The 10 silver-doped crystals considered here were each calculated with HSE06, using VASP, and their maximum atomic spin moment and maximum gap near the Fermi level are collected in the table. The calculations were performed on structures that had been relaxed with r2SCAN beforehand.

```
crystal  crystal structure                      defect  max. spin moment of an atom (μB)  max. gap near the Fermi level (eV)
PtS               P4_2/mmc  Ag-doped, cell of 32 atoms                               0.2                               0.324
CdSnO3                 R32  Ag-doped, cell of 30 atoms                               0.4                               0.740
CdSe           zinc blende  Ag-doped, cell of 32 atoms                               0.1                               1.072
GaN            zinc blende  Ag-doped, cell of 32 atoms                               0.4                               1.615
RbCdF3    cubic perovskite  Ag-doped, cell of 35 atoms                               0.7                               2.648
ZnSiO3                 R-3  Ag-doped, cell of 40 atoms                               0.5                               3.255
MgO              rock salt  Ag-doped, cell of 32 atoms                               0.5                               3.643
Si3N4               P6_3/m  Ag-doped, cell of 42 atoms                               0.7                               3.931
ZnAl2O4             spinel  Ag-doped, cell of 56 atoms                               0.5                               4.019
SrF2              fluorite  Ag-doped, cell of 24 atoms                               0.7                               4.766
```

Ag-doped SrF2 shows the largest maximum gap near the Fermi level in the set, 4.766 eV, while the smallest maximum gap near the Fermi level, 0.324 eV, is found for Ag-doped PtS. The data suggest a general tendency: where the maximum atomic spin moment is larger, the maximum gap near the Fermi level is usually larger too. An exception is Ag-doped RbCdF3. Its maximum atomic spin moment (0.7 μB) is larger than that of Ag-doped ZnAl2O4 (0.5 μB), yet its maximum gap near the Fermi level, 2.648 eV, is smaller than the 4.019 eV of Ag-doped ZnAl2O4. Averaged over the 3 crystals that contain cadmium, the maximum gap near the Fermi level is 1.487 eV. The remaining crystals average 3.079 eV.